The table below covers 11 crystals of space group Pm-3m. Its columns give the density of states near the Fermi level, volume per atom and longitudinal speed of sound. None of these values was measured. They come from LDA calculations in SIESTA 5.4.2. Unlike the other columns, the mean atomic mass depends only on the formula.

| crystal | DOS within 0.2 eV of the Fermi level (states/eV per atom) | volume per atom (Å³) | longitudinal speed of sound (km/s) | mean atomic mass (u) |
|---|---|---|---|---|
| Hf3AlC | 0.452 | 16.85 | 4.99 | 114.9 |
| Hf3TaC4 | 0.180 | 11.57 | 6.53 | 95.6 |
| ZrHf3N4 | 0.298 | 11.23 | 6.55 | 85.3 |
| As | 0.416 | 19.86 | 4.79 | 74.9 |
| Ge | 0.453 | 19.10 | 4.21 | 72.6 |
| Zr3HfN4 | 0.310 | 11.56 | 7.50 | 63.5 |
| HfTi3N4 | 0.409 | 9.75 | 8.42 | 47.3 |
| Sc3AlN | 0.435 | 16.31 | 8.37 | 35.2 |
| Si | 0.425 | 15.71 | 6.86 | 28.1 |
| Mg3CuO4 | 0.164 | 9.04 | 8.67 | 25.1 |
| Mg3NiO4 | 0.192 | 8.85 | 8.93 | 24.5 |

Crystals with a larger volume per atom tend to have a lower longitudinal speed of sound. The tendency does not always hold. For Sc3AlN the volume per atom is 16.31 Å³, for ZrHf3N4 it is 11.23 Å³. The longitudinal speed of sound of Sc3AlN is 8.37 km/s, which is higher than the 6.55 km/s of ZrHf3N4. The longitudinal speed of sound spans a range from 4.21 km/s for Ge to 8.93 km/s for Mg3NiO4.